## Calculated formation energy, density and density of states near the Fermi level of crystals of space group Fm-3m

For 7 crystals of space group Fm-3m, the formation energy, density and density of states near the Fermi level were calculated with r2SCAN-L using VASP, and the results are collected below. The mean atomic mass was obtained from the formula of each crystal, not calculated.

```
crystal  mean atomic mass (u)  formation energy (eV/atom)  density (g/cm³)  DOS within 0.2 eV of the Fermi level (states/eV per atom)
Pt7Sn                   185.5                       -0.18           19.012                                                       1.17
Au7Sn                   187.2                        0.01           16.579                                                       0.29
TiCu3                    59.6                       -0.05            7.697                                                       0.78
LaMg3                    53.0                       -0.15            3.417                                                       0.47
YMg3                     40.5                       -0.10            2.827                                                       0.44
SrMg3                    40.1                       -0.01            2.418                                                       0.63
CaMg3                    28.2                       -0.05            1.869                                                       0.56
```

The density is highest for Pt7Sn, at 19.012 g/cm³, and lowest for CaMg3, at 1.869 g/cm³. In most cases, the higher the density, the higher the mean atomic mass. Exceptions exist. One is Pt7Sn, whose density of 19.012 g/cm³ is higher than the 16.579 g/cm³ of Au7Sn, while its mean atomic mass of 185.5 u is lower than the 187.2 u of Au7Sn. The atoms in Au7Sn take up more room than those in Pt7Sn, at 18.75 Å³ per atom against 16.21 Å³. That is why Au7Sn is the less dense crystal despite its heavier atoms. For the 4 crystals that contain magnesium, the mean density comes to 2.633 g/cm³. The other crystals average 14.429 g/cm³.